Comparing band gaps among crystals of space group R-3m

The table summarizes HSE06@PBE results from GPAW for the band gaps of 14 crystals of space group R-3m. The structures used here come from a prior relaxation with PBE+D3(BJ). The mean atomic mass is not a calculated result but follows directly from the chemical formula.

```
crystal    mean atomic mass (u)  band gap (eV)
MgF2                       20.8           8.94
Bi2S3                     102.8           1.05
CdI2                      122.1           2.82
CdCl2                      61.1           4.75
Sb2TeSe2                  105.8           0.44
PbI2                      153.7           2.82
Y2Se3                      82.9           2.41
Bi2TeSe2                  140.7           0.95
Sb2S3                      67.9           0.54
CdBr2                      90.7           3.80
Ta2Mo2O11                  48.7           4.36
CaCl2                      37.0           6.87
CdPtBr6                    98.4           2.02
CdPtH6                     39.2           3.69
```

Looking down the table, the crystals with a higher mean atomic mass mostly show a smaller band gap. CdI2 does not fit this tendency: its mean atomic mass is higher than that of Sb2S3 (122.1 u against 67.9 u), yet its band gap is larger (2.82 eV against 0.54 eV). Among these crystals, MgF2 has the largest band gap at 8.94 eV, while Sb2TeSe2 has the smallest at 0.44 eV.